# Results for crystals of space group Pmmm that contain palladium: density of states near the Fermi level and Fermi velocity

For 8 crystals of space group Pmmm that contain palladium, we calculated the density of states near the Fermi level and Fermi velocity with PBE, using FLEUR. The results are collected in the following table. The crystal structures had been relaxed with PBEsol before these calculations. Unlike the other columns, the mean atomic mass is simply worked out from the formula.

| crystal | DOS within 0.2 eV of the Fermi level (states/eV per atom) | mean atomic mass (u) | mean Fermi velocity (×10⁵ m/s) |
|---|---|---|---|
| Fe2CoPd | 0.986 | 69.3 | 2.90 |
| Ni3Pd | 1.601 | 70.6 | 2.26 |
| Cu3Pd | 0.312 | 74.3 | 7.78 |
| CoNiPdPt | 1.334 | 104.8 | 2.81 |
| Co2PdPt | 1.118 | 104.8 | 3.20 |
| FePd2Pt | 0.925 | 115.9 | 3.30 |
| PdPtTe2 | 0.182 | 139.2 | 5.26 |
| InAu2Pd | 0.460 | 153.8 | 6.48 |

In most cases, the crystal with the higher Fermi velocity has the lower density of states near the Fermi level. Cu3Pd and PdPtTe2 go against this tendency. With a Fermi velocity of 7.78 ×10⁵ m/s, Cu3Pd is above PdPtTe2 (5.26 ×10⁵ m/s), while the density of states near the Fermi level of Cu3Pd, 0.312 states/eV per atom, is higher than that of PdPtTe2, 0.182 states/eV per atom.

Looking at the Fermi velocity column, the values range from 2.26 ×10⁵ m/s for Ni3Pd up to 7.78 ×10⁵ m/s for Cu3Pd. Splitting the table helps here: the 3 crystals that contain cobalt have an average Fermi velocity of 2.97 ×10⁵ m/s, the other crystals one of 5.02 ×10⁵ m/s.